## Formation energy, density of states near the Fermi level and mean nearest-neighbour distance for a set of crystals of space group R-3m that contain arsenic: calculated values

This section reports calculated formation energy, density of states near the Fermi level and mean nearest-neighbour distance for 8 crystals of space group R-3m that contain arsenic. All values were obtained with LDA as implemented in CP2K.

| crystal | formation energy (eV/atom) | DOS within 0.2 eV of the Fermi level (states/eV per atom) | mean nearest-neighbour distance (Å) |
|---|---|---|---|
| Cd6BiAs3 | 0.1638 | 0.42 | 2.7337 |
| Zr5As3C2 | -1.0335 | 0.31 | 2.4852 |
| Cd6SbAs3 | 0.1589 | 0.31 | 2.7305 |
| AlIn4Sb4As | -0.0216 | 0.58 | 2.8813 |
| GaAlAs2 | -0.1523 | 0.50 | 2.6129 |
| GaIn4Sb4As | -0.0134 | 0.57 | 2.8820 |
| In4BSb4As | 0.2360 | 0.50 | 2.7899 |
| AgAsSe2 | -0.0972 | 0.20 | 2.7108 |

The largest mean nearest-neighbour distance in the table belongs to GaIn4Sb4As (2.8820 Å), the smallest to Zr5As3C2 (2.4852 Å). There is a general tendency for the density of states near the Fermi level to be higher in crystals with a larger mean nearest-neighbour distance. Not every pair follows the trend, however. Cd6SbAs3 has a larger mean nearest-neighbour distance than GaAlAs2, with 2.7305 Å compared with 2.6129 Å, but its density of states near the Fermi level of 0.31 states/eV per atom is lower than the 0.50 states/eV per atom of GaAlAs2.